**Nickel vacancies and their maximum shift of a host atom, defect formation energy, outward shift of the neighbours and density of states near the Fermi level**

VASP calculations with PBEsol supplied the maximum shift of a host atom, defect formation energy, outward shift of the neighbours and density of states near the Fermi level of the 7 nickel vacancies tabulated below.

| crystal | crystal structure | defect | max. shift of a host atom (Å) | defect formation energy (eV) | mean outward shift of neighbours (Å) | DOS within 0.4 eV of the Fermi level (states/eV per atom) |
|---|---|---|---|---|---|---|
| Ni | fcc | Ni vacancy, cell of 26 atoms | 0.0 | 1.74 | -0.028 | 1.5 |
| Fe6NiPt | P4/mmm | Ni vacancy, cell of 31 atoms | 0.1 | 1.74 | -0.080 | 1.0 |
| CoNiB | Fmmm | Ni vacancy, −2.4% biaxial strain in the (100) plane, cell of 23 atoms | 0.2 | 1.42 | -0.043 | 0.9 |
| FeNi6Sb | P4/mmm | Ni vacancy (next to 4 Fe and 8 Ni), cell of 31 atoms | 0.0 | 2.05 | -0.034 | 0.8 |
| Ni2Si | Pnma | Ni vacancy (site 1 of 2), cell of 23 atoms | 0.1 | 0.44 | -0.023 | 0.4 |
| CoNi3Si8 | Pmmm | Ni vacancy (site 2 of 2), cell of 23 atoms | 0.1 | 2.62 | -0.111 | 0.3 |
| CoNi2Si6 | Immm | Ni vacancy, cell of 35 atoms | 0.1 | 2.64 | -0.111 | 0.2 |

The defect formation energy and the outward shift of the neighbours mostly move in opposite directions in this table. Compared with the Ni vacancy in CoNiB, the Ni vacancy in Ni has a higher defect formation energy, 1.74 eV against 1.42 eV. Even so, its outward shift of the neighbours of -0.028 Å is larger than that of the Ni vacancy in CoNiB, -0.043 Å. The 3 crystals that contain cobalt have a mean outward shift of the neighbours of -0.088 Å. The others average -0.041 Å. All defects here are neutral. Their energies refer to atoms exchanged with the pure elements.